Below, 16 crystals that contain germanium are listed together with their density, density of states near the Fermi level and mean nearest-neighbour distance. All values were obtained from calculations with PW91 in SIESTA 5.4.2.

```
crystal	density (g/cm³)	DOS within 0.2 eV of the Fermi level (states/eV per atom)	mean nearest-neighbour distance (Å)
PdIrGe (P4/nmm)	12.7	0.7	2.464
Hf2SiGe (Pmmm)	10.2	0.4	2.730
Ni2Pt2Si3Ge (Pm)	9.6	0.3	2.363
Ni2Ge (P6_3/mmc)	8.8	0.6	2.402
Pd2SiGe (Pmn2_1)	8.1	0.3	2.509
CoNiGe2 (Pmn2_1)	8.0	0.4	2.352
Ni2Pd2Si3Ge (Pm)	7.1	0.3	2.366
GePb (zinc blende)	6.8	0.2	2.806
Ni4Si3Ge (Pm)	6.4	0.3	2.313
Ti3Co3Si2Ge (P-6)	6.2	0.8	2.427
V2SiGe (Pmmm)	6.0	0.7	2.516
TiCoSi2Ge2 (R3m)	5.4	0.4	2.414
BaGe2P2 (I4/mmm)	4.7	0.4	2.761
Si2Ge5Sn (P3m1)	4.5	0.1	2.492
Si2GeC (Pm)	3.7	0.1	2.082
Na2Mg2GeSe (Pmm2)	2.4	0.2	2.803
```

No clear relation between the mean nearest-neighbour distance and the density is apparent in this table. With 2.806 Å, the mean nearest-neighbour distance of GePb is the largest in the table. That of Si2GeC, 2.082 Å, is the smallest.